The table below lists the Fermi velocity and net spin moment per atom of 6 crystals with the half-Heusler structure, calculated with WC in FLEUR MaX-R8.1. Before these calculations, all structures had been relaxed with PBEsol.

| crystal | mean Fermi velocity (×10⁵ m/s) | net moment per atom (μB) |
|---|---|---|
| CoNiSi | 2.1 | 0.4 |
| ErAgSn | 0.4 | 0.9 |
| ErAuSn | 0.4 | 0.9 |
| ErCuSn | 0.4 | 0.9 |
| HoAuSn | 0.3 | 1.2 |
| HoPtBi | 0.3 | 1.3 |

Crystals with a larger net spin moment per atom mostly have a lower Fermi velocity. Looking at the net spin moment per atom, CoNiSi is at the low end of the table with 0.4 μB and HoPtBi at the high end with 1.3 μB.